Calculated band gaps for crystals that contain lead

This table covers 18 crystals that contain lead. Its columns give the band gaps. The numbers come from HSE06 calculations run in VASP. The crystal structures were relaxed before these calculations. This was done with another method, PBE. The average atomic mass is given for reference. It follows from the formula of each crystal. Calculations like these cannot tell us whether every one of these crystals can be made. Some of them exist only on paper.

| crystal | structure | mean atomic mass (u) | band gap (eV) |
|---|---|---|---|
| BaV2PbSe6 | P-6m2 | 92.02 | 0.000 |
| Sr2Pb2Bi2AsCl3 | Cm | 118.89 | 0.376 |
| SnPb4Se5 | I4/mmm | 134.24 | 0.503 |
| Ca2PbP2 | P-4m2 | 69.86 | 0.504 |
| Pb7Se5S2 | R-3m | 136.38 | 0.894 |
| Pb5TeS4 | C2/m | 129.18 | 1.029 |
| TaPb2BiO6 | Fm-3m | 90.03 | 1.559 |
| Mg2PbO4 | spinel | 45.69 | 1.897 |
| Cs2Pb2I3Cl3 | P-4m2 | 116.73 | 2.596 |
| MgSn2PbO6 | R3 | 56.49 | 2.963 |
| PbTiO3 | P4mm | 60.61 | 3.235 |
| HfSnPb2O6 | Pmm2 | 80.76 | 3.501 |
| ZrHfPb2O6 | P4/mmm | 78.01 | 3.516 |
| BaTi3Pb2O9 | P3m1 | 55.95 | 3.829 |
| CaZrTiPbO6 | F-43m | 48.24 | 4.005 |
| Ca2PbBr6 | P-3m1 | 85.20 | 4.066 |
| MgHfTiPbO6 | R3m | 55.39 | 4.145 |
| Sc2SnPbO6 | R-3 | 51.18 | 4.306 |

There is a tendency in the table. Crystals with a higher mean atomic mass generally show a smaller band gap. It holds for most crystals, but not necessarily for all. Be careful with this trend. For Ca2PbBr6, the mean atomic mass is 85.20 u and the band gap is 4.066 eV. For Mg2PbO4, the mean atomic mass is 45.69 u and the band gap is 1.897 eV. Here the higher mean atomic mass comes with a band gap that is larger. Some crystals contain selenium. There are 3 of them. On average, their band gap is 0.466 eV. For the others, the average is 2.768 eV.